### Band gap and lattice parameter a of crystals with the antifluorite structure

We have now calculated the band gap and lattice parameter a for 9 crystals with the antifluorite structure, using PBEsol in the unnamed code, and the results are collected in the table. The mean atomic mass in the table follows from the formula alone, so no calculation was needed for it.

```
crystal  band gap (eV)  a (Å)  mean atomic mass (u)
Li2S              3.20  5.655                  15.3
Na2S              2.43  6.501                  26.0
Li2Se             2.84  5.945                  31.0
Mg2Ge             0.08  6.364                  40.4
K2Se              2.11  7.610                  52.4
Na2Te             2.02  7.247                  57.9
K2Te              2.16  8.091                  68.6
Ag2S              0.00  6.090                  82.6
Rb2Te             1.90  8.433                  99.5
```

The band gap is largest for Li2S and smallest for Ag2S, with values of 3.20 eV and 0.00 eV. As a rough rule here, the larger the band gap, the lower the mean atomic mass. Compare K2Te with Mg2Ge. The band gap is larger for K2Te (2.16 eV against 0.08 eV), but the mean atomic mass of K2Te is higher (68.6 u against 40.4 u).